## Computed values for point defects in crystals that contain nitrogen: maximum atomic spin moment and maximum gap near the Fermi level

The table covers 6 point defects in crystals that contain nitrogen. Its columns give the maximum atomic spin moment and maximum gap near the Fermi level, as calculated with r2SCAN+D3(BJ)-ATM in the unnamed code. The calculations used structures relaxed beforehand with PBE.

```
crystal      crystal structure                                      defect  max. spin moment of an atom (μB)  max. gap near the Fermi level (eV)
YInN2                     Imm2                  Cd-doped, cell of 32 atoms                              0.14                               0.308
Al5GaN6                     Cm                   C-doped, cell of 36 atoms                              0.36                               2.984
Y2Al2GaInN6                 P1                                    16.7% Ti                              0.41                               2.665
Si5GeN8                    I-4  Si vacancy (site 2 of 2), cell of 27 atoms                              0.47                               2.374
Al2Ga3In3N8                 Cm  Ga vacancy (site 2 of 3), cell of 31 atoms                              0.56                               0.389
TaNbAl2N4O2                 P1  Al vacancy (site 1 of 2), cell of 29 atoms                              0.65                               2.174
```

In this table, the maximum atomic spin moment and the maximum gap near the Fermi level show no clear relation. Averaged over the 3 crystals that contain indium, the maximum gap near the Fermi level is 1.121 eV. Averaged over the others, it is 2.511 eV.